Point defects in crystals that contain platinum, calculated change in volume per atom and distance to the site's neighbours

For 11 point defects in crystals that contain platinum we calculated the change in volume per atom and distance to the site's neighbours with PET-MAD-S 1.6 in UPET 0.3.1. The values are set out in the following table.

| crystal | crystal structure | defect | change in volume (%) | mean distance to neighbours (Å) |
|---|---|---|---|---|
| PdPtTeS | Pmm2 | 25% Bi | 5.35 | 2.8170 |
| AlPt3 | P4/mbm | 25% Sn | 2.60 | 2.7421 |
| PtTe2 | CdI2 type | Al-doped, cell of 27 atoms | 1.97 | 2.7719 |
| NiPtGe | Pmmn | 25% Cu | 1.25 | 2.6814 |
| Pt3IrSi2Ge2 | Pm | 25% As | 0.69 | 2.7165 |
| PtMo3 | Pm-3n | 25% Au | 0.53 | 2.8064 |
| Pt3IrMo4 | Pmm2 | 6.25% Ta | 0.53 | 2.7902 |
| Al4CuPt3 | R3 | Li-doped, cell of 32 atoms | 0.47 | 2.6635 |
| PtSi | Pnma | 12.5% Pd, −2% biaxial strain in the (001) plane | 0.01 | 2.6492 |
| GaInPt | half-Heusler | Al-doped, cell of 24 atoms | −0.12 | 2.6509 |
| Ga2Pt | I4/mmm | 25% Zn, −0.8% biaxial strain in the (001) plane | −0.39 | 2.5816 |

There is a general tendency for the distance to the site's neighbours to be larger where the change in volume per atom is larger. AlPt3 with 25% Sn and PtMo3 with 25% Au are an exception: the change in volume per atom of AlPt3 with 25% Sn is larger (2.60 % against 0.53 %), but its distance to the site's neighbours of 2.7421 Å is smaller than that of PtMo3 with 25% Au (2.8064 Å). The comparison of NiPtGe with 25% Cu with Pt3IrMo4 with 6.25% Ta also runs counter to the pattern. The change in volume per atom is larger for NiPtGe with 25% Cu (1.25 % against 0.53 %), whereas the distance to the site's neighbours of NiPtGe with 25% Cu is smaller (2.6814 Å against 2.7902 Å). Of the crystals listed, PdPtTeS with 25% Bi has the largest distance to the site's neighbours (2.8170 Å) and Ga2Pt with 25% Zn the smallest (2.5816 Å).